**A table of maximum atomic spin moment and degree of spin polarisation near the Fermi level for crystals of two elements**

Take 16 crystals of two elements. Their maximum atomic spin moment and degree of spin polarisation near the Fermi level were worked out with PBEsol in CP2K, and that is what the table shows. Unlike the other columns, the mean atomic mass follows from the formula alone.

```
crystal    structure  max. spin moment of an atom (μB)  mean atomic mass (u)  degree of spin polarisation (%)
VPb3           Pm-3n                              3.61                 168.1                            25.66
MnNi3     Cu3Au type                              3.31                  57.8                             7.45
FeRh       CsCl type                              3.20                  79.4                            78.84
FePd            R-3m                              2.98                  81.1                            67.69
Mn2P           P-62m                              2.84                  46.9                            52.51
CoO        rock salt                              2.67                  37.5                            88.19
Fe2Co3          C2/m                              2.60                  57.7                            56.72
Fe5Co2          C2/m                              2.58                  56.7                            21.31
Fe3Co         P4/mmm                              2.55                  56.6                             7.27
FeRu            R-3m                              2.21                  78.5                             4.72
Fe2Ni    cubic Laves                              2.07                  56.8                            25.34
CoPd            R-3m                              2.00                  82.7                            73.11
LuFe2    cubic Laves                              1.80                  95.6                            15.16
Co7Rh           Amm2                              1.72                  64.4                            42.94
YCo2     cubic Laves                              1.17                  68.9                            64.10
CuRh         WC type                              0.35                  83.2                            17.91
```

Of all the crystals here, the maximum atomic spin moment is largest for VPb3 (3.61 μB) and smallest for CuRh (0.35 μB). Sorting by degree of spin polarisation near the Fermi level leaves the maximum atomic spin moments scattered, so for this set there is no clear link between them.

Of the crystals here, 3 contain rhodium. Their mean maximum atomic spin moment is 1.76 μB, against 2.49 μB for the others. VPb3 and Fe2Ni have nearly the same degree of spin polarisation near the Fermi level, 25.66 % and 25.34 %, yet their maximum atomic spin moments are clearly apart, at 3.61 μB and 2.07 μB.